The table below lists the entropy at 298 K and isotopically pure lattice thermal conductivity at 300 K of 17 crystals of space group R-3m, all of which were calculated with PBEsol in Quantum ESPRESSO.

| crystal | entropy at 298 K (J/(K·mol of atoms)) | lattice thermal conductivity at 300 K, single isotopes (W/(m K)) |
|---|---|---|
| NaRhO2 | 18 | 36.73 |
| NaCoO2 | 15 | 36.11 |
| LaCuO2 | 28 | 13.66 |
| RbYS2 | 34 | 4.14 |
| RbTlO2 | 31 | 3.94 |
| MgZnO2 | 19 | 10.69 |
| NaInO2 | 22 | 9.81 |
| GaInN2 | 22 | 4.97 |
| CuRhO2 | 20 | 65.64 |
| RbLaO2 | 32 | 4.51 |
| KYO2 | 24 | 8.52 |
| InAgO2 | 27 | 17.65 |
| KTlO2 | 29 | 4.53 |
| NaScO2 | 18 | 11.69 |
| ScGaN2 | 18 | 10.82 |
| Sr2IN | 37 | 2.75 |
| CuScO2 | 22 | 14.32 |

The highest isotopically pure lattice thermal conductivity at 300 K in the table belongs to CuRhO2 (65.64 W/(m K)), and the lowest to Sr2IN (2.75 W/(m K)). Looking across the table, the isotopically pure lattice thermal conductivity at 300 K and the entropy at 298 K mostly move in opposite directions, so that a higher isotopically pure lattice thermal conductivity at 300 K usually comes with a lower entropy at 298 K. This tendency does not hold everywhere. InAgO2 has a higher isotopically pure lattice thermal conductivity at 300 K than MgZnO2 (17.65 W/(m K) against 10.69 W/(m K)), yet its entropy at 298 K of 27 J/(K·mol of atoms) is higher than the 19 J/(K·mol of atoms) of MgZnO2.